The table lists the outward shift of the neighbours, defect formation energy and maximum shift of a host atom of 14 point defects in crystals that contain iron. All values were calculated with MACE-MPA-0 in MACE 0.3.16.

| crystal | crystal structure | defect | mean outward shift of neighbours (Å) | defect formation energy (eV) | max. shift of a host atom (Å) |
|---|---|---|---|---|---|
| Fe5CoNi2Pd2 | P2/m | Fe-on-Ni antisite, cell of 30 atoms | 0.0 | 0.3 | 0.03 |
| ZnFe2HgSb4 | P-3m1 | Zn-on-Sb antisite (site 3 of 4), cell of 48 atoms | −0.1 | 0.5 | 0.18 |
| KFe2As2 | I4/mmm | Fe vacancy, cell of 24 atoms | 0.0 | 0.7 | 0.22 |
| FeHgPt2 | P4/mmm | Fe vacancy, cell of 31 atoms | 0.0 | 1.4 | 0.06 |
| FeNiB | Ima2 | B-on-Ni antisite, cell of 24 atoms | 0.0 | 1.6 | 0.22 |
| ThAl8Fe4 | I4/mmm | Al vacancy (14-fold site), cell of 25 atoms | 0.0 | 1.9 | 0.26 |
| YHfFe4 | F-43m | Hf vacancy, cell of 23 atoms | 0.0 | 1.9 | 0.41 |
| TiFeB2 | Pmn2_1 | B vacancy (9-fold site), cell of 31 atoms | 0.0 | 2.1 | 0.09 |
| LaFe4P12 | Im-3 | P-on-Fe antisite, cell of 34 atoms | 0.2 | 2.4 | 0.17 |
| FeCuIr4Se8 | F-43m | Se vacancy (next to 1 Cu and 3 Ir), cell of 27 atoms | 0.1 | 2.6 | 0.72 |
| CaFe2As2 | I4/mmm | Ca vacancy, cell of 24 atoms | 0.0 | 2.7 | 0.03 |
| Al4FeHgS8 | F-43m | S vacancy (next to 3 Al and 1 Fe), cell of 27 atoms | 0.5 | 2.8 | 0.96 |
| FeAsS | P2_1/c | Fe-on-S antisite, cell of 36 atoms | 0.0 | 3.3 | 0.09 |
| NaFeAs | P4/nmm | Na-on-As antisite, cell of 24 atoms | 0.2 | 3.4 | 0.25 |

The table shows a tendency. A higher defect formation energy usually comes with a larger outward shift of the neighbours. An exception appears with the Fe-on-S antisite in FeAsS and the P-on-Fe antisite in LaFe4P12. With 3.3 eV, the Fe-on-S antisite in FeAsS has the higher defect formation energy, while the P-on-Fe antisite in LaFe4P12 has 2.4 eV. The outward shift of the neighbours of the Fe-on-S antisite in FeAsS, 0.0 Å, is smaller than the 0.2 Å of the P-on-Fe antisite in LaFe4P12. The Na-on-As antisite in NaFeAs has the highest defect formation energy of the table, 3.4 eV. The Fe-on-Ni antisite in Fe5CoNi2Pd2 has the lowest, 0.3 eV.

Each defect is neutral. Its energy counts exchanged atoms against the pure elements.